# The formation energy and volume per atom of crystals that contain oxygen

In this section we turn to 13 crystals that contain oxygen, whose formation energy and volume per atom were calculated with WC using Quantum ESPRESSO and are set out in the table below.

\begin{tabular}{lrr}
\hline
crystal & formation energy (eV/atom) & volume per atom (Å³) \\
\hline
CoPdO2 (R-3m) & -0.9143 & 10.15 \\
NiBiO3 (cubic perovskite) & -0.9264 & 10.75 \\
AlInCu2O4 (P-3m1) & -1.5387 & 11.73 \\
Sc3GaO (Pm-3m) & -1.6224 & 15.95 \\
YAlCO (P6\_3mc) & -1.7119 & 13.25 \\
Ba2BiSbCl2O4 (Amm2) & -2.0992 & 21.00 \\
Na2WO4 (spinel) & -2.1394 & 13.71 \\
HfGeO4 (P4/mmm) & -2.1932 & 10.00 \\
Al2MoO6 (P4\_2/mnm) & -2.5524 & 9.65 \\
Na2TaNbO6 (Fm-3m) & -2.6059 & 12.28 \\
LiTaO3 (R3c) & -2.7606 & 10.56 \\
CaTi2PbO6 (Pmm2) & -2.8062 & 12.63 \\
CaZrTiPbO6 (Pm) & -2.8473 & 13.36 \\
\hline
\end{tabular}

Of the crystals listed, Ba2BiSbCl2O4 has the largest volume per atom, 21.00 Å³, and Al2MoO6 the smallest, at 9.65 Å³. If one sets the formation energy against the volume per atom, no consistent pattern emerges for these crystals.